Mean nearest-neighbour distance and surface energy across films that contain tellurium

Below are 12 films that contain tellurium. The mean nearest-neighbour distance and surface energy shown for them are PET-OMAD-S results from UPET.

```
crystal,crystal structure,film,mean nearest-neighbour distance (Å),surface energy (J/m²)
RuTe2(100),Pnnm,13.4 Å,2.5745,1.5
Cd2Pb3Te5(100),C2/m,6.4 Å,2.8861,0.5
Sn3Te2Se(10-10),P-3m1,7.6 Å,2.8790,0.4
MgTe(11-20),wurtzite,6.8 Å,2.7345,0.3
SnTe2(001),Pa-3,3.7 Å,2.8340,0.3
Bi3SbTe3Se3(010),Cm,4.2 Å,2.6978,0.3
MgHgTe2(110),I-42d,11.4 Å,2.7602,0.2
Sc2GeTe4(100),I-4m2,5.8 Å,2.7583,0.2
HgTe(10-10),P3_121,6.5 Å,2.7405,0.2
Pb2Bi2Te5(010),Cm,9.5 Å,3.0298,0.2
Hg3Te2Se(100),I-4m2,6.8 Å,2.7025,0.2
MgHg4Te5(100),I-4m2,4.6 Å,2.7460,0.2
```

Sorting by surface energy does not sort the mean nearest-neighbour distance. The two look unrelated in this set of crystals. In the table, Pb2Bi2Te5(010) has the largest mean nearest-neighbour distance. That value is 3.0298 Å. At the other end sits RuTe2(100), with 2.5745 Å.